Crystals of three elements: net spin moment per atom and volume per atom

For 20 crystals of three elements, the net spin moment per atom and volume per atom were calculated at the PBE+U level in VASP 6.6.1. The results are tabulated below. The mean atomic mass was not a result of the calculations. It followed from the chemical formula.

```
crystal    structure  mean atomic mass (u)  net moment per atom (μB)  volume per atom (Å³)
Gd5Si3C     P6_3/mcm                 98.06                     4.035                 23.10
EuTcGe          Pnma                107.20                     2.281                 20.68
EuAu4Si2    P4_2/mmc                142.29                     1.011                 19.51
EuCd3Co2        Cmcm                101.18                     0.825                 21.07
Mn2Bi3O7      Cmc2_1                 70.73                     0.750                 14.53
Mg2Mn3O8      Pmn2_1                 26.26                     0.692                 10.58
GdNb6Sn5        R-3m                109.02                     0.582                 21.30
EuAlCo4       P6/mmm                 69.11                     0.361                 14.92
Na6Cr2O7          Pc                 23.60                     0.267                 14.76
Li5V2F13        C2/m                 19.18                     0.100                 10.58
Na8Ni5O10         Cm                 27.71                     0.087                 13.30
Gd2Ni12P7        P-6                 58.84                     0.001                 12.51
FeAuF3          C2/c                 61.96                     0.000                 14.75
LiGd4Sn15       R-3m                120.83                     0.000                 26.51
Gd2NCl3         Pbcn                 72.48                     0.000                 23.08
Gd3Ag4Pb4       C2/m                157.46                     0.000                 25.51
CrP3O9            Cc                 22.22                     0.000                 14.13
K2Ni4O7        P-31m                 32.69                     0.000                 11.99
Lu2Mn2O5        Pbam                 59.98                     0.000                 13.31
Mn3GeO5      P-42_1m                 35.27                     0.000                 12.75
```

- In most cases, the crystals with the larger volume per atom also showed the higher mean atomic mass.
- Gd5Si3C and EuAu4Si2 went against this trend. Gd5Si3C had the larger volume per atom of the two (23.10 Å³ against 19.51 Å³), yet its mean atomic mass was lower: 98.06 u against 142.29 u.
- Comparing Na6Cr2O7 with Gd2Ni12P7 gave one more exception. For Na6Cr2O7, the volume per atom was larger (14.76 Å³ as opposed to 12.51 Å³), whereas the mean atomic mass was lower (23.60 u as opposed to 58.84 u).
- Averaged over the 6 crystals that contain gadolinium, the volume per atom was 22.00 Å³. For the rest it was 14.78 Å³.